# Elastic constant C11, elastic constant C33 and maximum zone-centre phonon frequency without LO shift of crystals of space group R3m that contain oxygen

This entry collects elastic constant C11, elastic constant C33 and maximum zone-centre phonon frequency without LO shift for 9 crystals of space group R3m that contain oxygen. None of the values is measured: I calculated all of them in MACE 0.3.16 with MACE-MPA-0.

| crystal | C11 (GPa) | C33 (GPa) | max. phonon at Γ, no LO shift (cm⁻¹) |
|---|---|---|---|
| ZnGaIn3CdO8 | 210 | 213 | 613.9 |
| CaMgSO | 54 | 159 | 362.8 |
| CaSnO2 | 93 | 106 | 443.9 |
| Mg3Cd4O7 | 128 | 185 | 568.0 |
| ZrHfGeSnO6 | 216 | 135 | 740.7 |
| Sc2Hf3C4O | 412 | 355 | 645.4 |
| LaScCO | 183 | 252 | 513.2 |
| YAlO3 | 344 | 176 | 740.4 |
| GaCuO2 | 188 | 90 | 529.4 |

The highest elastic constant C11 in the table belongs to Sc2Hf3C4O (412 GPa), the lowest to CaMgSO (54 GPa). On the whole, the maximum zone-centre phonon frequency without LO shift is higher where the elastic constant C11 is higher. Sc2Hf3C4O has a higher elastic constant C11 than ZrHfGeSnO6 (412 GPa against 216 GPa), yet its maximum zone-centre phonon frequency without LO shift is lower: 645.4 cm⁻¹ against 740.7 cm⁻¹.